## A table of change in volume per atom and density of states near the Fermi level for point defects in crystals that contain nitrogen

Using r2SCAN in the unnamed plane-wave code, we calculated the change in volume per atom and density of states near the Fermi level of 20 point defects in crystals that contain nitrogen, and the results are listed below.

```
crystal     crystal structure                                                               defect  change in volume (%)  DOS within 0.4 eV of the Fermi level (states/eV per atom)
TaMoN                  P4/nmm                                                               25% As                  23.1                                                      0.388
Ta3Nb2N5                 Amm2                                                                10% S                   4.5                                                      0.132
Zr3CN2                   C2/m                                           Si-doped, cell of 24 atoms                   4.1                                                      0.287
Zr2HfTi3N6                 Cm                                                              4.17% S                   2.3                                                      0.381
TiN                    I4/mmm  S-doped, +0.75% biaxial strain in the (001) plane, cell of 32 atoms                   1.8                                                      0.404
ZrHfN                    Cmmm                                            B-doped, cell of 24 atoms                   1.8                                                      0.444
TiVMo2N4                P-3m1                                                                25% O                   1.2                                                      0.542
NbMoN2                   Pmm2                                                                25% C                   0.9                                                      0.233
NbWCN                    Pmm2  Hf-doped, −4.5% biaxial strain in the (010) plane, cell of 32 atoms                   0.9                                                      0.184
HfN                 rock salt                                           Au-doped, cell of 54 atoms                   0.9                                                      0.259
GaInSbN                   R3m                                           Cd-doped, cell of 28 atoms                   0.6                                                      0.213
Ti2AlN               P6_3/mmc                                            F-doped, cell of 32 atoms                   0.5                                                      0.447
TaMoCN                   P3m1                                                              12.5% O                   0.5                                                      0.338
ZrTi4N5                  R-3m                                            O-doped, cell of 40 atoms                   0.2                                                      0.390
Zr6CN3                     R3                                            O-doped, cell of 30 atoms                  -0.1                                                      0.486
WN                    WC type                                           Ni-doped, cell of 36 atoms                  -0.5                                                      0.427
Hf4AlN3              P6_3/mmc                                                             16.7% Si                  -0.6                                                      0.247
Zr3HfCN3                 Pmmm                                           Mo-doped, cell of 32 atoms                  -0.8                                                      0.258
Ta2VN3                     P3                                                               25% Ti                  -1.9                                                      0.169
Nb2CN                    R-3m                                                               25% Ti                  -2.9                                                      0.332
```

In this table, change in volume per atom and density of states near the Fermi level show no clear relation to each other. A mean change in volume per atom of 6.6 % applies to the 4 crystals that contain tantalum, against 0.6 % for all other entries. The largest change in volume per atom in the table belongs to TaMoN with 25% As (23.1 %). The smallest change in volume per atom belongs to Nb2CN with 25% Ti (-2.9 %).